Below are 14 point defects in crystals that contain oxygen with their maximum atomic spin moment and gap between filled and empty levels. We computed them with TPSS, using VASP 6.6.1. Before the calculations, the structures were relaxed with r2SCAN.

| crystal | crystal structure | defect | max. spin moment of an atom (μB) | gap between filled and empty levels (eV) |
|---|---|---|---|---|
| SrRu2O6 | P-31m | Ir-doped, cell of 27 atoms | 0.307 | 0.00 |
| TaVO5 | Pmm2 | 5% N | 0.511 | 0.00 |
| Al2SiO5 | P-1 | Cd-doped, cell of 32 atoms | 0.211 | 0.18 |
| Sc3InO6 | Cm | 16.7% Zn | 0.198 | 0.00 |
| Si3SnO8 | Immm | Si vacancy (site 1 of 2), cell of 35 atoms | 0.500 | 0.00 |
| ZnIn4CdO8 | F-43m | N-doped, cell of 28 atoms | 0.493 | 0.25 |
| TaFePb2O6 | Fm-3m | Pb vacancy, cell of 39 atoms | 3.702 | 0.00 |
| Nb2O5 | Pbam | Sn-doped, cell of 28 atoms | 0.527 | 0.70 |
| YInO3 | R32 | Y vacancy, cell of 29 atoms | 0.622 | 0.00 |
| BeO | wurtzite | 2.78% P | 0.330 | 0.00 |
| TiO2 | P4_2/mnm | Ti vacancy, cell of 23 atoms | 0.834 | 0.37 |
| ZnCu2O4 | I4_1/a | Zn-on-Cu antisite, cell of 28 atoms | 0.157 | 0.17 |
| Ta2O5 | C2/c | Ta vacancy, cell of 27 atoms | 0.351 | 1.36 |
| RbMgBO3 | P6_3/mmc | Ge-doped, cell of 36 atoms | 0.333 | 1.18 |

Sorted by gap between filled and empty levels, the crystals show no clear pattern in maximum atomic spin moment. In maximum atomic spin moment, the Zn-on-Cu antisite in ZnCu2O4 sits at the bottom with 0.157 μB. The Pb vacancy in TaFePb2O6 sits at the top with 3.702 μB. Of the crystals, 3 contain tantalum. Their mean maximum atomic spin moment is 1.521 μB, against 0.410 μB for the others.